Results for crystals of space group P3m1: mean nearest-neighbour distance and net spin moment per atom

Calculations with PBEsol in VASP gave the mean nearest-neighbour distance and net spin moment per atom of the 11 crystals of space group P3m1 listed here.

| crystal | mean nearest-neighbour distance (Å) | net moment per atom (μB) |
|---|---|---|
| CoRhRu | 2.54 | 0.5 |
| CrFeTeS | 2.46 | 0.0 |
| Mn3TeSe2 | 2.44 | 1.6 |
| MnCdS2 | 2.42 | 1.2 |
| TiAlCo8W2 | 2.41 | 0.3 |
| Co5Pt3SiGe3 | 2.39 | 0.1 |
| CoNiGe | 2.35 | 0.0 |
| Zr2Ta3CrN6 | 2.19 | 0.2 |
| ZrHfCr4N6 | 2.09 | 0.8 |
| TiCrN2 | 2.05 | 0.5 |
| HfCrN2 | 1.98 | 0.5 |

No clear relation between mean nearest-neighbour distance and net spin moment per atom was seen in this table. MnCdS2 and TiAlCo8W2 had nearly the same mean nearest-neighbour distance (2.42 Å and 2.41 Å), but their net spin moment per atom differed clearly (1.2 μB against 0.3 μB). At 2.54 Å, CoRhRu showed the largest mean nearest-neighbour distance of the table. HfCrN2 showed the smallest mean nearest-neighbour distance, at 1.98 Å.